For 11 crystals that contain selenium we have calculated the formation energy, mean nearest-neighbour distance, minimum optical phonon frequency and maximum zone-centre phonon frequency without LO shift with PET-OMat-S, using UPET 0.3.1, and the results are collected in the following table.

| crystal | formation energy (eV/atom) | mean nearest-neighbour distance (Å) | min. optical phonon at Γ (cm⁻¹) | max. phonon at Γ, no LO shift (cm⁻¹) |
|---|---|---|---|---|
| Mg3Cu3SeS5 (P3m1) | −0.7201 | 2.3431 | 26 | 376 |
| FeSe4 (C2/m) | −0.1213 | 2.3644 | 102 | 256 |
| V2Se5 (Cmmm) | −0.2711 | 2.3967 | −92 | 242 |
| AlGaCu2Se4 (I-4) | −0.5475 | 2.4360 | 58 | 333 |
| Nb2ZnSe6 (P4_2/mnm) | −0.4784 | 2.5612 | −39 | 255 |
| Mg4P2Se (P4/mmm) | −0.5071 | 2.6310 | 53 | 315 |
| ZrHfSiSe6 (P3m1) | −0.5686 | 2.6600 | −108 | 227 |
| Hg3Pb2SeS4 (Imm2) | −0.2178 | 2.6972 | −30 | 235 |
| Pb5SeS4 (C2/m) | −0.5527 | 3.0041 | 29 | 206 |
| Pb3TeSeS (Imm2) | −0.4852 | 3.0541 | −61 | 162 |
| LaTlSe2 (R-3m) | −1.4622 | 3.1206 | 38 | 147 |

The mean nearest-neighbour distance ranges from 2.3431 Å for Mg3Cu3SeS5 up to 3.1206 Å for LaTlSe2. We can see a general tendency here: where the mean nearest-neighbour distance is larger, the maximum zone-centre phonon frequency without LO shift is mostly lower. Looking closely, Mg4P2Se and V2Se5 do not fit the pattern. The mean nearest-neighbour distance is 2.6310 Å for Mg4P2Se and 2.3967 Å for V2Se5, while the maximum zone-centre phonon frequency without LO shift is 315 cm⁻¹ for Mg4P2Se and 242 cm⁻¹ for V2Se5, so the maximum zone-centre phonon frequency without LO shift of Mg4P2Se is higher. Another case of this kind is AlGaCu2Se4 set beside FeSe4: the mean nearest-neighbour distance of AlGaCu2Se4 is larger (2.4360 Å versus 2.3644 Å), whereas its maximum zone-centre phonon frequency without LO shift is higher, 333 cm⁻¹ against 256 cm⁻¹ for FeSe4. A similar mean nearest-neighbour distance does not guarantee a similar maximum zone-centre phonon frequency without LO shift. For Mg3Cu3SeS5 and FeSe4 the mean nearest-neighbour distance is 2.3431 Å and 2.3644 Å, but the maximum zone-centre phonon frequency without LO shift is 376 cm⁻¹ and 256 cm⁻¹. When we look at the phonon frequencies listed in the table, any negative value stands for an imaginary frequency, which means the crystal is not stable in the structure given here.